Table of estimated Vickers hardness and mean nearest-neighbour distance for crystals that contain antimony

The estimated Vickers hardness and mean nearest-neighbour distance below were calculated for 15 crystals that contain antimony with PET-OMat-S+D3(BJ), using UPET 0.3.1.

| crystal | estimated Vickers hardness (GPa) | mean nearest-neighbour distance (Å) |
|---|---|---|
| In2SbAs (P3m1) | 2.71 | 2.706 |
| Al2GaSbP2 (P3m1) | 4.91 | 2.404 |
| Al3In3SbAs3P2 (P31m) | 4.62 | 2.490 |
| Ga2In2Sb2AsP (Pm) | 3.80 | 2.515 |
| Al2In3SbP4 (Cm) | 4.70 | 2.463 |
| B6SbP5 (P31m) | 21.43 | 1.971 |
| B2SbAs (P3m1) | 14.63 | 2.121 |
| Al3Ga3Sb3As2P (P31c) | 4.82 | 2.472 |
| Al2InSbAs2 (I-4m2) | 4.52 | 2.541 |
| Al3InSbAsP2 (Pm) | 5.17 | 2.430 |
| Ga7Sb3As4 (R3m) | 4.89 | 2.508 |
| Al4SbAsP2 (Pm) | 5.37 | 2.412 |
| Ga5Sb4As (I-4) | 4.69 | 2.563 |
| Al2GaInSbAsP2 (Cm) | 4.17 | 2.457 |
| Al2GaSbAs2 (P3m1) | 5.18 | 2.489 |

The mean nearest-neighbour distance ranges from 1.971 Å for B6SbP5 to 2.706 Å for In2SbAs. Crystals with a larger mean nearest-neighbour distance mostly have a lower estimated Vickers hardness. Ga7Sb3As4 goes against this: its mean nearest-neighbour distance is larger than that of Al2GaInSbAsP2 (2.508 Å against 2.457 Å), yet its estimated Vickers hardness is higher (4.89 GPa against 4.17 GPa).